The values in this table are calculated elastic constant C11, elastic constant C33, elastic constant C44 and minimum optical phonon frequency for 9 crystals of space group R-3m, obtained with PBEsol as implemented in the unnamed plane-wave code.

```json
[
  {"crystal": "Ta6V7", "C11 (GPa)": 283.32, "C33 (GPa)": 299.08, "C44 (GPa)": 57.5, "min. optical phonon at Γ (cm⁻¹)": 72},
  {"crystal": "KSbO2", "C11 (GPa)": 142.92, "C33 (GPa)": 118.45, "C44 (GPa)": 35.2, "min. optical phonon at Γ (cm⁻¹)": -164},
  {"crystal": "Cs3K2AgSb2", "C11 (GPa)": 30.14, "C33 (GPa)": 38.49, "C44 (GPa)": 5.1, "min. optical phonon at Γ (cm⁻¹)": 34},
  {"crystal": "Sc2AsO", "C11 (GPa)": 185.91, "C33 (GPa)": 213.68, "C44 (GPa)": 96.5, "min. optical phonon at Γ (cm⁻¹)": 178},
  {"crystal": "Ti3Co4Rh", "C11 (GPa)": 336.29, "C33 (GPa)": 331.54, "C44 (GPa)": 55.5, "min. optical phonon at Γ (cm⁻¹)": 121},
  {"crystal": "ZrTa6C7", "C11 (GPa)": 616.91, "C33 (GPa)": 576.28, "C44 (GPa)": 265.1, "min. optical phonon at Γ (cm⁻¹)": 72},
  {"crystal": "CsLaS2", "C11 (GPa)": 73.85, "C33 (GPa)": 67.94, "C44 (GPa)": 21.0, "min. optical phonon at Γ (cm⁻¹)": 55},
  {"crystal": "La2Mg17", "C11 (GPa)": 78.62, "C33 (GPa)": 82.33, "C44 (GPa)": 27.8, "min. optical phonon at Γ (cm⁻¹)": 66},
  {"crystal": "SnPb6Se7", "C11 (GPa)": 92.57, "C33 (GPa)": 77.53, "C44 (GPa)": 48.6, "min. optical phonon at Γ (cm⁻¹)": 26}
]
```

Across the table, the elastic constant C33 tends to be higher in crystals whose minimum optical phonon frequency is higher. Compare CsLaS2 and KSbO2: the minimum optical phonon frequency is 55 cm⁻¹ for CsLaS2 and -164 cm⁻¹ for KSbO2, while the elastic constant C33 is 67.94 GPa and 118.45 GPa. So the crystal with the higher minimum optical phonon frequency here has the lower elastic constant C33. Another case runs against the trend: Sc2AsO has a higher minimum optical phonon frequency than ZrTa6C7 (178 cm⁻¹ and 72 cm⁻¹), but the elastic constant C33 of Sc2AsO is lower, with 213.68 GPa against 576.28 GPa. Sc2AsO has the highest minimum optical phonon frequency, 178 cm⁻¹, while KSbO2 has the lowest, -164 cm⁻¹.

Any negative value in the phonon column represents an imaginary frequency. Such a value means that this form of the structure is not stable.